Data memo: minimum optical phonon frequency and elastic constant C44 of crystals of space group P-3m1

Calculations with MACE-MPA-0 in MACE gave the minimum optical phonon frequency and elastic constant C44 shown below for 9 crystals of space group P-3m1.

\begin{tabular}{lrr}
\hline
crystal & min. optical phonon at Γ (cm⁻¹) & C44 (GPa) \\
\hline
MnCdTe2 & 59 & 11 \\
SrPbO2 & 38 & 21 \\
LaCd2Ge2 & 62 & 23 \\
CoAg & 44 & 33 \\
Al3Co & 100 & 38 \\
Ti4In2SiO & 57 & 66 \\
VCo2Si6 & 120 & 87 \\
LaTiAl2O6 & 91 & 117 \\
ZrTa2B3 & 121 & 181 \\
\hline
\end{tabular}

Sorting by elastic constant C44 shows a tendency: a higher elastic constant C44 is usually paired with a higher minimum optical phonon frequency. Compare CoAg and MnCdTe2. The elastic constant C44 is 33 GPa for CoAg and 11 GPa for MnCdTe2, and the minimum optical phonon frequency is 44 cm⁻¹ for CoAg and 59 cm⁻¹ for MnCdTe2. The crystal with the higher elastic constant C44 thus has the lower minimum optical phonon frequency, against the tendency. The elastic constant C44 ranges from 11 GPa for MnCdTe2 to 181 GPa for ZrTa2B3.